We calculated the formation energy, volume per atom and density of states near the Fermi level of 11 crystals that contain ruthenium with PBEsol, using VASP, and collected the results in the table below.

```
crystal             formation energy (eV/atom)  volume per atom (Å³)  DOS within 0.2 eV of the Fermi level (states/eV per atom)
CuRu3 (Cu3Au type)                       0.392                 13.03                                                      1.503
TiCo3Ru3Mo (P4mm)                       -0.131                 12.46                                                      1.138
TaRu2W (Pmmm)                           -0.045                 15.04                                                      1.053
ZnRu2Si (P4/mmm)                        -0.377                 12.76                                                      0.882
Ru2N (rutile)                            0.310                 11.31                                                      0.828
NbRu (NiAs type)                         0.204                 17.29                                                      0.761
Nb2Ru3MoSi3 (Amm2)                      -0.598                 14.26                                                      0.721
HfRuN2 (P4/mmm)                         -0.766                 10.55                                                      0.718
TiTa3Ru2 (P4/mmm)                       -0.268                 15.85                                                      0.698
Ba2RuSnO6 (Fm-3m)                       -2.030                 13.52                                                      0.455
Al4NiCu2Ru (Pmmm)                       -0.480                 12.67                                                      0.350
```

Looking at the formation energy, CuRu3 comes out on top with 0.392 eV/atom, and Ba2RuSnO6 comes last with -2.030 eV/atom. As a rule of thumb for this table, the higher the density of states near the Fermi level, the higher the formation energy, although the trend is not strict. For TiCo3Ru3Mo against Ru2N it works the other way: the higher density of states near the Fermi level belongs to TiCo3Ru3Mo (1.138 states/eV per atom against 0.828 states/eV per atom), but the formation energy of TiCo3Ru3Mo is lower (-0.131 eV/atom against 0.310 eV/atom). ZnRu2Si is another exception: its density of states near the Fermi level is higher than that of NbRu (0.882 states/eV per atom against 0.761 states/eV per atom), yet its formation energy is lower (-0.377 eV/atom against 0.204 eV/atom).